### Table of change in volume per atom and distance to the site's neighbours for point defects in crystals that contain oxygen

The table lists the change in volume per atom and distance to the site's neighbours of 8 point defects in crystals that contain oxygen. All values were calculated with PBE in Quantum ESPRESSO 7.5.

```
crystal	crystal structure	defect	change in volume (%)	mean distance to neighbours (Å)
BaTiO3	Amm2	16.7% Cl	10.28	2.454
NiO	R-3m	Fe-doped, −3% biaxial strain in the (0001) plane, cell of 28 atoms	0.79	2.087
TaNbO5	Pmm2	Hf-doped, cell of 28 atoms	1.23	2.064
MgZn3O4	P3m1	16.7% In	4.55	2.218
LiNbO3	R3c	12.5% Mn	1.03	2.185
TiV2MoO10	P4mm	10% Cl	30.99	2.245
Ta2O5	Pmmn	10% F	0.89	1.966
Mg3ZnO4	P4/mmm	P-doped, +1.6% biaxial strain in the (001) plane, cell of 32 atoms	2.63	2.332
```

In change in volume per atom, TiV2MoO10 with 10% Cl leads the table with 30.99 %. Fe-doped NiO comes last with 0.79 %. The distance to the site's neighbours tends to follow the change in volume per atom. It is mostly larger where the change in volume per atom is larger. Check Hf-doped TaNbO5 and Fe-doped NiO for yourself. Hf-doped TaNbO5 has the larger change in volume per atom (1.23 %, against 0.79 % for Fe-doped NiO), yet its distance to the site's neighbours (2.064 Å) is smaller than that of Fe-doped NiO (2.087 Å).